Below you will find minimum direct gaps of 14 crystals that contain hafnium. The numbers come from HSE06 calculations run in the unnamed code. The crystal structures had been relaxed beforehand with PBEsol. The mean atomic mass column is worked out from the formula and is not an output of the calculations.

| crystal | mean atomic mass (u) | minimum direct gap (eV) |
|---|---|---|
| BaHfIn2O6 (P4/mmm) | 64.15 | 3.083 |
| KLaHf2O6 (I-42m) | 63.10 | 5.750 |
| KLaHfO4 (P4/nmm) | 60.07 | 5.154 |
| ZrHf2TiO8 (C222) | 52.01 | 4.639 |
| Cs4HfGeCl12 (R-3m) | 67.12 | 3.964 |
| HfO2 (P4_2/mnm) | 70.16 | 5.659 |
| HfSnO4 (P2_1/m) | 60.20 | 4.745 |
| MgSc2HfO6 (R3) | 38.87 | 6.487 |
| Sr2HfPbO6 (Fm-3m) | 65.69 | 4.283 |
| Ba2HfTiO6 (Pmm2) | 59.70 | 4.207 |
| SrSc2HfO6 (R32) | 45.20 | 4.470 |
| La2MgHfO6 (R3) | 57.66 | 6.438 |
| ZrHfTi2O8 (Pmm2) | 41.12 | 3.742 |
| KLaHf2O6 (P4/mmm) | 63.10 | 5.215 |

For minimum direct gap, the range runs from 3.083 eV for BaHfIn2O6 up to 6.487 eV for MgSc2HfO6. There is no obvious pattern connecting minimum direct gap with mean atomic mass in the table. Look at MgSc2HfO6 and La2MgHfO6: with minimum direct gap at 6.487 eV and 6.438 eV they are close, yet the mean atomic mass is 38.87 u for one and 57.66 u for the other.